**Overview of minimum direct gap, electron affinity and ionisation energy in films with (0001) faces**

The values of minimum direct gap, electron affinity and ionisation energy shown here for 12 films with (0001) faces come from r2SCAN calculations carried out in VASP. For the structures, we used geometries relaxed with PBEsol.

| crystal | crystal structure | film | minimum direct gap (eV) | electron affinity (eV) | ionisation energy (eV) |
|---|---|---|---|---|---|
| Na3P(0001) | P6_3/mmc | 8.8 Å | 0.912 | 1.778 | 2.69 |
| Y2O3(0001) | P-3m1 | 5.8 Å | 4.827 | 2.080 | 6.67 |
| Al5InO9(0001) | – | 13 Å, In at the surface | 2.463 | 2.097 | 4.56 |
| CaMg2Sb2(0001) | P-3m1 | 7.5 Å | 2.200 | 2.264 | 4.11 |
| Al2O3(0001) | P3_121 | 11.0 Å | 4.314 | 3.127 | 7.34 |
| Si15Sb2N18(0001) | – | 7 Å, Sb at the surface | 1.813 | 3.663 | 5.44 |
| CO2(0001) | P3_121 | 6.1 Å | 5.929 | 3.949 | 9.67 |
| Ge(0001) | P6_3/mmc | 19.7 Å, H-capped | 0.396 | 4.008 | 4.40 |
| In2O3(0001) | R-3c | 4.9 Å | 1.717 | 4.062 | 5.78 |
| GeSn(0001) | R-3m | 21.2 Å, H-capped | 0.183 | 4.367 | 4.55 |
| SiO2(0001) | P3_121 | 5.4 Å | 4.247 | 4.472 | 8.62 |
| Te(0001) | P3_221 | 11.9 Å | 0.586 | 5.001 | 5.35 |

The minimum direct gap and the ionisation energy go roughly together in this table, in that a larger minimum direct gap usually comes with a higher ionisation energy. One exception is CaMg2Sb2(0001) against Te(0001): CaMg2Sb2(0001) has the larger minimum direct gap (2.200 eV against 0.586 eV), yet its ionisation energy is lower, at 4.11 eV compared with 5.35 eV. Na3P(0001) and GeSn(0001) go against the tendency as well. With 0.912 eV, Na3P(0001) has the larger minimum direct gap (the figure for GeSn(0001) is 0.183 eV), but at 2.69 eV its ionisation energy is lower than that of GeSn(0001), 4.55 eV. The minimum direct gap ranges from 0.183 eV for GeSn(0001) up to 5.929 eV for CO2(0001).